This section turns to 8 crystals that contain hafnium, whose formation energy, shear modulus and Debye temperature were computed with SevenNet-l3i5 as implemented in SevenNet 0.13.0 and are listed in the table that follows.

| crystal | structure | formation energy (eV/atom) | shear modulus (GPa) | elastic Debye temperature (K) |
|---|---|---|---|---|
| HfTa2Ge6 | C222 | -0.31 | 72.24 | 335.96 |
| HfTiTa2O8 | Cmm2 | -2.94 | 77.79 | 447.19 |
| HfZn2SnO6 | R3 | -2.08 | 69.80 | 450.29 |
| Zr3HfZn4O12 | R3 | -2.53 | 61.59 | 456.92 |
| HfTiN2O | Cc | -2.07 | 83.80 | 485.10 |
| HfNbCN | P3m1 | -1.11 | 133.75 | 521.99 |
| Zr2HfN3 | I4/mmm | -1.75 | 122.68 | 527.42 |
| HfGeO4 | Cmmm | -2.52 | 107.52 | 551.27 |

Looking across the table, the Debye temperature is mostly higher where the shear modulus is higher, even if this does not hold for every pair of crystals. HfTa2Ge6 runs against this tendency: its shear modulus of 72.24 GPa is higher than that of Zr3HfZn4O12 (61.59 GPa), yet its Debye temperature, 335.96 K, is lower than the 456.92 K found for Zr3HfZn4O12. The 3 crystals that contain nitrogen have a mean shear modulus of 113.41 GPa, while the remaining ones have a mean of 77.79 GPa.